**Table of density, formation energy, mean nearest-neighbour distance and isotopically pure lattice thermal conductivity at 300 K for crystals of space group I-4m2**

All values in the table were calculated with PET-OMat-S in UPET and give the density, formation energy, mean nearest-neighbour distance and isotopically pure lattice thermal conductivity at 300 K of 16 crystals of space group I-4m2.

```
crystal,density (g/cm³),formation energy (eV/atom),mean nearest-neighbour distance (Å),"lattice thermal conductivity at 300 K, single isotopes (W/(m K))"
GaB2SbAs2,5.412,0.1475,2.24,50.6
GaIn2N3,6.493,-0.1047,2.09,68.9
Ga3In5Sb8,5.354,-0.1092,2.76,7.7
Al3Sb2As,3.965,-0.2332,2.61,28.2
Al2In3As5,4.749,-0.3149,2.58,12.9
AlIn2AsP2,4.302,-0.3355,2.51,17.6
AlGa2SbP2,4.098,-0.3378,2.45,16.7
AlIn2P3,3.969,-0.3516,2.49,29.7
AlGa2As3,4.564,-0.3809,2.49,27.5
Ga3AsP2,4.393,-0.3841,2.41,33.9
AlGa2P3,3.439,-0.4903,2.38,42.3
Cd3TeS2,4.995,-0.5577,2.64,4.5
MgZn2Te3,4.772,-0.6003,2.71,11.5
Zn2CdS3,4.260,-0.7473,2.40,13.5
MgZn2SeS2,3.701,-0.9728,2.41,11.5
AlB2N3,3.398,-1.0468,1.65,175.6
```

The isotopically pure lattice thermal conductivity at 300 K is highest for AlB2N3 (175.6 W/(m K)) and lowest for Cd3TeS2 (4.5 W/(m K)). Where the mean nearest-neighbour distance is larger, the isotopically pure lattice thermal conductivity at 300 K is mostly lower. Against this tendency, Al3Sb2As has a larger mean nearest-neighbour distance than MgZn2SeS2 (2.61 Å and 2.41 Å) and still a higher isotopically pure lattice thermal conductivity at 300 K (28.2 W/(m K) and 11.5 W/(m K)).